Selenium interstitials: calculated maximum shift of a host atom and gap between filled and empty levels

Listed below are 7 selenium interstitials with their maximum shift of a host atom and gap between filled and empty levels, all calculated with PBE+D3(BJ) using GPAW.

<table>
<tr><th>crystal</th><th>crystal structure</th><th>defect</th><th>max. shift of a host atom (Å)</th><th>gap between filled and empty levels (eV)</th></tr>
<tr><td>GaSe</td><td>P-6m2</td><td>Se interstitial, cell of 33 atoms</td><td>0.9</td><td>0.54</td></tr>
<tr><td>Al2SeS</td><td>P-6m2</td><td>Se interstitial, cell of 33 atoms</td><td>0.9</td><td>1.07</td></tr>
<tr><td>WMoSe4</td><td>P-6m2</td><td>Se interstitial, cell of 25 atoms</td><td>0.3</td><td>0.00</td></tr>
<tr><td>Al4SeS3</td><td>P3m1</td><td>Se interstitial, cell of 33 atoms</td><td>0.9</td><td>1.10</td></tr>
<tr><td>GaIn5Se5S</td><td>P3m1</td><td>Se interstitial, cell of 37 atoms</td><td>1.0</td><td>0.38</td></tr>
<tr><td>HfSn2Se6</td><td>C2/m</td><td>Se interstitial, cell of 28 atoms</td><td>1.4</td><td>0.19</td></tr>
<tr><td>WMoSe2S2</td><td>P-6m2</td><td>Se interstitial, cell of 25 atoms</td><td>1.0</td><td>0.00</td></tr>
</table>

For the 4 crystals that contain sulfur, the mean gap between filled and empty levels is 0.64 eV, against 0.24 eV for the rest. In this set, the maximum shift of a host atom does not follow the gap between filled and empty levels in any clear way.